# Calculated values: substitution energy, distance to the site's neighbours and change in volume per atom of bismuth-doped crystals

The table below lists the substitution energy, distance to the site's neighbours and change in volume per atom of 13 bismuth-doped crystals, calculated with PBEsol in the unnamed code.

```
crystal	crystal structure	defect	substitution energy (eV)	mean distance to neighbours (Å)	change in volume (%)
Al2Ga4Sb5As	P3m1	Bi-doped, cell of 48 atoms	0.51	2.696	0.41
SiSn	R3m	Bi-doped, cell of 32 atoms	0.60	2.869	0.73
In2S3	R-3c	Bi-doped, cell of 40 atoms	0.81	2.760	1.49
MgSnAsP	I2_12_12_1	Bi-doped, cell of 32 atoms	1.21	2.737	1.14
SiGe	P2_1/m	Bi-doped, +2% biaxial strain in the (001) plane, cell of 32 atoms	1.23	2.699	0.64
MgCd2Hg2Te5	I-4m2	Bi-doped, cell of 30 atoms	1.24	2.815	0.41
Al	hcp	Bi-doped, cell of 48 atoms	1.30	2.991	2.32
Si5Ge7	C2	Bi-doped, cell of 36 atoms	1.38	2.697	1.89
HgSe	zinc blende	Bi-doped, cell of 32 atoms	1.42	2.781	1.51
AlAs	zinc blende	Bi-doped, cell of 54 atoms	1.54	2.641	1.26
ZrGeO4	P4/nbm	Bi-doped, cell of 24 atoms	3.61	2.102	5.52
Sc2Ge2O7	C2/m	Bi-doped, cell of 33 atoms	3.96	2.090	2.08
Mg2ZnO3	P-3m1	Bi-doped, cell of 48 atoms	7.63	2.304	4.93
```

There is a general tendency for the change in volume per atom to be larger when the substitution energy is higher. The tendency does not hold for Bi-doped MgCd2Hg2Te5 and Bi-doped In2S3: Bi-doped MgCd2Hg2Te5 has the higher substitution energy of the two, 1.24 eV against 0.81 eV, but its change in volume per atom, 0.41 %, is smaller than that of Bi-doped In2S3, 1.49 %. A further exception is Bi-doped AlAs, whose substitution energy of 1.54 eV is higher than the 1.30 eV of Bi-doped Al, yet whose change in volume per atom of 1.26 % is smaller than that of Bi-doped Al (2.32 %). Separating the 3 crystals that contain oxygen from the rest gives mean change in volume per atom values of 4.18 % and 1.18 % respectively.

Defect energies here are for neutral defects, with atoms exchanged with the pure elements.